For 10 point defects in crystals that contain molybdenum, the outward shift of the neighbours, maximum shift of a host atom and defect formation energy were calculated with MACE-MPA-0+D3(BJ), using MACE, and are given below.

```
crystal     crystal structure                                             defect  mean outward shift of neighbours (Å)  max. shift of a host atom (Å)  defect formation energy (eV)
WMoS4                   P-3m1                 W-on-Mo antisite, cell of 48 atoms                                 0.001                           0.03                          0.11
Mo4TeSe4S3               P3m1          S vacancy (site 1 of 3), cell of 47 atoms                                 0.014                           0.04                          3.35
WMoSe2S2                   Cm         Se vacancy (site 2 of 4), cell of 23 atoms                                -0.031                           0.06                          2.86
W2MoSe2S4                P3m1         Se vacancy (site 1 of 2), cell of 35 atoms                                -0.051                           0.09                          2.58
MoS2                 P6_3/mmc                        S vacancy, cell of 23 atoms                                -0.012                           0.10                          1.57
WMoTe2S2                 P3m1                 W-on-Mo antisite, cell of 24 atoms                                -0.004                           0.11                          0.33
W3MoS8                   Pmm2          W vacancy (site 3 of 3), cell of 23 atoms                                -0.119                           0.14                          5.20
Mo4Se7S                  P3m1  Se-on-Mo antisite (site 4 of 4), cell of 36 atoms                                 0.086                           0.21                          4.15
WMoSe4                  P-6m2                Se-on-Mo antisite, cell of 24 atoms                                 0.119                           0.22                          3.93
WMoTeS3                  P3m1   S-on-Mo antisite (site 1 of 2), cell of 36 atoms                                 0.074                           0.25                          5.24
```

No crystal in the table had a maximum shift of a host atom above that of the S-on-Mo antisite in WMoTeS3, which was 0.25 Å, or below that of the W-on-Mo antisite in WMoS4, which was 0.03 Å. Where the maximum shift of a host atom was larger, the defect formation energy was usually higher too. The W-on-Mo antisite in WMoTe2S2 and the S vacancy in Mo4TeSe4S3 went against this. With a maximum shift of a host atom of 0.11 Å, the W-on-Mo antisite in WMoTe2S2 exceeded the S vacancy in Mo4TeSe4S3, at 0.04 Å, yet the defect formation energy of the W-on-Mo antisite in WMoTe2S2 was 0.33 eV and thus lower than the 3.35 eV of the S vacancy in Mo4TeSe4S3. Defect energies were for neutral defects, with atoms exchanged with the pure elements.